### Computed electron affinity, mean nearest-neighbour distance and ionisation energy of single layers

I ran PBE+D3 calculations in VASP 6.6.1 for 9 single layers, and the table gives the resulting electron affinity, mean nearest-neighbour distance and ionisation energy.

| crystal | electron affinity (eV) | mean nearest-neighbour distance (Å) | ionisation energy (eV) |
|---|---|---|---|
| Bi2Se3 | 5.07 | 2.91 | 5.98 |
| CdF2 | 5.00 | 2.29 | 8.83 |
| Bi2Te3 | 4.45 | 3.11 | 5.46 |
| Cu2Te4BrCl | 4.23 | 2.46 | 5.08 |
| CuTe2Br | 4.22 | 2.51 | 5.09 |
| CuTe2Cl | 4.22 | 2.44 | 5.05 |
| P | 4.15 | 2.22 | 5.02 |
| ZnAl2S4 | 3.48 | 2.26 | 5.12 |
| MgAl2S4 | 3.19 | 2.26 | 5.37 |

On the whole, the electron affinity follows the mean nearest-neighbour distance: where the mean nearest-neighbour distance is larger, the electron affinity is usually larger too. Compare CuTe2Br with CdF2. The mean nearest-neighbour distance is 2.51 Å for CuTe2Br and 2.29 Å for CdF2, so it is larger for CuTe2Br, yet the electron affinity of CuTe2Br, 4.22 eV, is smaller than the 5.00 eV of CdF2. With mean nearest-neighbour distances of 2.29 Å and 2.26 Å, CdF2 and MgAl2S4 hardly differ in this respect, whereas their electron affinities of 5.00 eV and 3.19 eV do.